# Calculated maximum atomic spin moment and density of states near the Fermi level for crystals that contain bismuth

For 7 crystals that contain bismuth I computed the maximum atomic spin moment and density of states near the Fermi level with LDA in SIESTA 5.4.2, and the results are collected in the table below. These calculations start from structures that had already been relaxed with PBE+D3(BJ).

| crystal | max. spin moment of an atom (μB) | DOS within 0.2 eV of the Fermi level (states/eV per atom) |
|---|---|---|
| VBiS4 (P-6m2) | 0.614 | 0.77 |
| VBiTe4 (P-6m2) | 0.913 | 0.63 |
| VBiTe4 (P2/m) | 1.039 | 0.63 |
| VBiSe4 (P-6m2) | 0.869 | 0.62 |
| VBiSe4 (P2/m) | 0.438 | 0.51 |
| VBiS4 (P2/m) | 0.001 | 0.36 |
| TiCuBi2O6 (P4mm) | 0.564 | 0.31 |

- As a rough rule in this table, the maximum atomic spin moment is larger for crystals whose density of states near the Fermi level is higher, although not every pair follows it.
- The trend breaks for VBiS4 (P-6m2) relative to VBiTe4 (P-6m2), where a higher density of states near the Fermi level (0.77 states/eV per atom rather than 0.63 states/eV per atom) comes with a maximum atomic spin moment that is smaller, namely 0.614 μB rather than 0.913 μB.
- Going down the group in the series VBiS4 (P-6m2) 0.614 μB, VBiSe4 (P-6m2) 0.869 μB, VBiTe4 (P-6m2) 0.913 μB, the maximum atomic spin moment rises at every step.